**Computed maximum atomic spin moment and mean nearest-neighbour distance across crystals that contain nickel**

The following values of maximum atomic spin moment and mean nearest-neighbour distance were calculated for 11 crystals that contain nickel with PBEsol, using VASP.

```
crystal      structure  max. spin moment of an atom (μB)  mean nearest-neighbour distance (Å)
AlNiF5            Immm                               1.7                                 1.81
Mg2ZnNiO4           Pm                               1.5                                 1.95
La2MnNiO6          R-3                               2.9                                 2.01
CoNi3GePb         P3m1                               0.2                                 2.39
MnFe3CoNi         Amm2                               2.4                                 2.40
AlNi3            P-6m2                               0.3                                 2.43
Co2NiCu2          P3m1                               1.6                                 2.44
CoNi              Imma                               1.6                                 2.44
MnFe2Ni3        P4/mmm                               2.5                                 2.45
Al7CoNi4Pt2         Pm                               0.4                                 2.49
NiPt4             I4/m                               0.5                                 2.68
```

The largest mean nearest-neighbour distance in the table belongs to NiPt4, at 2.68 Å. The smallest mean nearest-neighbour distance belongs to AlNiF5, at 1.81 Å. The mean nearest-neighbour distance varies without clear dependence on the maximum atomic spin moment in this table.